**Crystals that contain sulfur: calculated minimum direct gap, effective hole mass and volume per atom**

The following table summarises the minimum direct gap, effective hole mass and volume per atom obtained so far for 8 crystals that contain sulfur. Every value comes from a calculation with PBEsol, run in VASP.

```
crystal            minimum direct gap (eV)  hole mass (mₑ)  volume per atom (Å³)
InAg3S2 (Ibam)                        0.51             0.2                  24.3
Mg3CdHgSe4S (Pm)                      0.64             0.3                  26.4
Mg2Cd2TeS3 (P3m1)                     0.33             0.3                  25.9
GaInTeS2 (Imm2)                       1.72             0.5                  28.0
Mg5Cd3S8 (Cmm2)                       2.23             0.6                  23.3
Sc2AlInS6 (R3)                        1.45             1.1                  20.0
La4SeSO4 (P2/m)                       2.77             1.2                  19.7
NaSbS3 (R3c)                          0.38             2.9                  22.5
```

On the whole, crystals with a larger effective hole mass tend to have a smaller volume per atom, although the trend is not without exceptions. This tendency does not hold everywhere. GaInTeS2 has a larger effective hole mass than InAg3S2 (0.5 mₑ against 0.2 mₑ), yet its volume per atom of 28.0 Å³ is larger than the 24.3 Å³ of InAg3S2.